Below are 9 crystals of space group R3 that contain oxygen. For each, the table gives birefringence, elastic constant C33 and refractive index as calculated with PBEsol in VASP 6.6.1.

| crystal | birefringence, extraordinary less ordinary index | C33 (GPa) | long-wavelength refractive index |
|---|---|---|---|
| Al3InO6 | −0.029 | 354.8 | 1.9 |
| Y3AlO6 | −0.056 | 178.7 | 2.1 |
| MgHfZnSnO6 | −0.042 | 258.5 | 2.1 |
| LuScAlInO6 | −0.068 | 222.4 | 2.1 |
| Mg2TiSnO6 | −0.214 | 243.0 | 2.1 |
| Li2TaSbO6 | 0.051 | 289.1 | 2.2 |
| Li2TiWO6 | −0.451 | 132.4 | 2.2 |
| In3BiO6 | −0.091 | 168.7 | 2.4 |
| ZnSnBi2O6 | −0.096 | 127.5 | 2.5 |

The elastic constant C33 of Al3InO6 is 354.8 GPa, the highest here. The elastic constant C33 of ZnSnBi2O6 is 127.5 GPa, the lowest here. There is a tendency here. Crystals with a higher elastic constant C33 usually have a higher birefringence. Mg2TiSnO6 goes against this: its elastic constant C33 is higher than that of Y3AlO6 (243.0 GPa against 178.7 GPa), yet its birefringence is lower (-0.214 against -0.056).